For 12 crystals of space group P3m1, the elastic constant C13 and lattice parameter a were calculated with PET-OMat-S+D3(BJ) using UPET, and the results are collected below.

| crystal | C13 (GPa) | a (Å) |
|---|---|---|
| Cd2HgTe3 | 27.5 | 4.623 |
| ZnCd2Te2Se | 30.2 | 4.407 |
| Bi2TeSe | 32.8 | 4.326 |
| LuCuPI | 33.6 | 4.164 |
| BiSbSe2 | 26.8 | 4.153 |
| Be2BiI | 0.3 | 4.130 |
| Ga5InAs6 | 29.9 | 4.055 |
| Ga4Te3S | 7.8 | 3.977 |
| MgZn2SeS2 | 40.7 | 3.925 |
| TiSn2Se5S | 16.6 | 3.721 |
| Mg2BrCl3 | 10.8 | 3.676 |
| AlGaPN | 66.4 | 3.467 |

No clear trend connects lattice parameter a with elastic constant C13 in this set. Cd2HgTe3 has the largest lattice parameter a (4.623 Å) and AlGaPN the smallest lattice parameter a (3.467 Å). Averaged over the 4 crystals that contain tellurium, the lattice parameter a is 4.333 Å, against 3.911 Å for the rest. These results do not establish that every crystal listed can be made. Some exist only as computed structures.